# Crystals of three elements: computed Fermi velocity and density of states near the Fermi level

Below you will find Fermi velocity and density of states near the Fermi level of 6 crystals of three elements. The numbers come from PBE calculations run in FLEUR MaX-R8.1. All structures used here come from an earlier relaxation with rev-vdW-DF2. Unlike the other columns, mean atomic mass follows from the chemical formula alone.

```
crystal         mean Fermi velocity (×10⁵ m/s)  DOS within 0.2 eV of the Fermi level (states/eV per atom)  mean atomic mass (u)
ZnGeN2 (P-6m2)                           3.138                                                      0.353                  41.5
HgBiS2 (P3m1)                            4.282                                                      0.424                 118.4
BSbN2 (P-6m2)                            4.562                                                      0.469                  40.1
VGe2Bi (R3m)                             2.946                                                      0.636                 101.3
VGe2As (R3m)                             2.802                                                      0.641                  67.8
VGe2Sb (R3m)                             2.399                                                      0.807                  79.5
```

In most cases a higher density of states near the Fermi level goes along with a lower Fermi velocity. Compare BSbN2 with ZnGeN2: BSbN2 has the higher density of states near the Fermi level, 0.469 states/eV per atom against 0.353 states/eV per atom, and still its Fermi velocity is higher, 4.562 ×10⁵ m/s against 3.138 ×10⁵ m/s. The series VGe2As 2.802 ×10⁵ m/s, VGe2Sb 2.399 ×10⁵ m/s, VGe2Bi 2.946 ×10⁵ m/s swaps one element for the next one down its group, but the Fermi velocity goes up at some steps and down at others. For Fermi velocity, the mean is 2.716 ×10⁵ m/s across the 3 crystals that contain vanadium and 3.994 ×10⁵ m/s across the others. BSbN2 comes out on top for Fermi velocity with 4.562 ×10⁵ m/s, while VGe2Sb sits at the bottom with 2.399 ×10⁵ m/s.